# Calculated density, mean nearest-neighbour distance and maximum zone-centre phonon frequency without LO shift of crystals of space group Cmmm

Given: the density, mean nearest-neighbour distance and maximum zone-centre phonon frequency without LO shift of 8 crystals of space group Cmmm, as calculated with SevenNet-0+D3(BJ) in SevenNet 0.13.0.

| crystal | density (g/cm³) | mean nearest-neighbour distance (Å) | max. phonon at Γ, no LO shift (cm⁻¹) |
|---|---|---|---|
| TiSnO4 | 5.568 | 1.99 | 748.11 |
| LiInBr4 | 4.348 | 2.67 | 260.84 |
| HfTi2Pb3O9 | 8.889 | 2.11 | 802.98 |
| LiScBr4 | 3.851 | 2.63 | 261.63 |
| AlAuF4 | 5.797 | 1.92 | 590.87 |
| La2YTaO7 | 6.765 | 2.15 | 703.32 |
| KAlF4 | 2.679 | 1.94 | 737.43 |
| Si3CO8 | 4.063 | 1.64 | 1040.81 |

At 2.67 Å, the mean nearest-neighbour distance of LiInBr4 is the largest. At 1.64 Å, that of Si3CO8 is the smallest. Where the mean nearest-neighbour distance is larger, the maximum zone-centre phonon frequency without LO shift tends to be lower. HfTi2Pb3O9 and AlAuF4 go against it. Although the mean nearest-neighbour distance of HfTi2Pb3O9 (2.11 Å) is larger than that of AlAuF4 (1.92 Å), its maximum zone-centre phonon frequency without LO shift (802.98 cm⁻¹) is higher than the 590.87 cm⁻¹ of AlAuF4.